The table below gives calculated values of the isotopically pure lattice thermal conductivity at 300 K, lattice parameter a and density for 6 crystals of space group P6_3/mmc. All calculations used PET-OMat-S as implemented in UPET 0.3.1.

| crystal | lattice thermal conductivity at 300 K, single isotopes (W/(m K)) | a (Å) | density (g/cm³) |
|---|---|---|---|
| KZnAs | 3.45 | 4.27 | 3.6 |
| AlAgO2 | 34.86 | 2.91 | 6.1 |
| NaS | 1.27 | 4.52 | 2.0 |
| AlAuO2 | 33.38 | 2.93 | 9.3 |
| AlCuO2 | 45.52 | 2.87 | 5.0 |
| CuScO2 | 21.18 | 3.25 | 4.5 |

Sorting the crystals by isotopically pure lattice thermal conductivity at 300 K gives exactly the reverse of their order by lattice parameter a. Down the group, the isotopically pure lattice thermal conductivity at 300 K decreases monotonically (AlCuO2 45.52 W/(m K), AlAgO2 34.86 W/(m K), AlAuO2 33.38 W/(m K)). Of all entries, AlCuO2 has the highest isotopically pure lattice thermal conductivity at 300 K (45.52 W/(m K)) and NaS the lowest (1.27 W/(m K)).